Using VASP 6.6.1 at the PBE level, we calculated the band gaps of 11 crystals that contain oxygen. The results are tabulated below. All structures were first relaxed with PBEsol and then used unchanged in the calculations. The calculations do not produce the mean atomic mass, which is determined by the formula of each crystal.

| crystal | structure | band gap (eV) | mean atomic mass (u) |
|---|---|---|---|
| Hg6Si2O7 | C2/m | 1.507 | 91.4 |
| Ba2HfPbO6 | P4/mmm | 1.617 | 75.6 |
| CsLiTa2O6 | Fm-3m | 2.136 | 59.8 |
| In2O3 | Ia-3 | 1.169 | 55.5 |
| ZrHf2TiO8 | Amm2 | 2.753 | 52.0 |
| SrNbO3 | I4/mcm | 0.000 | 45.7 |
| BaCa2Ru3O9 | P4/mmm | 0.000 | 44.3 |
| Ba2MoSnP4O16 | C2/m | 0.000 | 36.2 |
| Mg2CdO3 | I4/mmm | 1.234 | 34.8 |
| V2CO | R-3m | 0.000 | 32.5 |
| Ti2NbVO8 | P1 | 0.000 | 30.6 |

Crystals with a higher mean atomic mass generally have a larger band gap as well, although the trend is not without exceptions. Compare Hg6Si2O7 with ZrHf2TiO8: the former has the higher mean atomic mass, at 91.4 u against 52.0 u, but its band gap of 1.507 eV is smaller than the 2.753 eV of ZrHf2TiO8.

These results say nothing about whether every crystal listed can actually be made. Some are known only as calculated structures.